**A table of crystals of space group I-4m2 with their effective electron mass and bulk modulus**

The following table collects the effective electron mass and bulk modulus for 6 crystals of space group I-4m2. Every entry comes from a calculation with r2SCAN in GPAW.

\begin{tabular}{lrr}
\hline
crystal & electron mass (mₑ) & bulk modulus (GPa) \\
\hline
AlIn2P3 & 0.14 & 76.04 \\
Al2CuAsSe2 & 0.20 & 73.33 \\
Al2AgAsSe2 & 0.18 & 63.85 \\
In3As2P & 0.03 & 61.62 \\
ZnCd2Se3 & 0.10 & 55.85 \\
NaLiPtH4 & 0.55 & 29.85 \\
\hline
\end{tabular}

Reading down the bulk modulus column, AlIn2P3 has the highest value at 76.04 GPa, and NaLiPtH4 has the lowest at 29.85 GPa. Comparing effective electron mass with bulk modulus, we find no clear relation between the two in this table. The mean bulk modulus is 71.07 GPa for the 3 crystals that contain aluminium and 49.11 GPa for those that do not.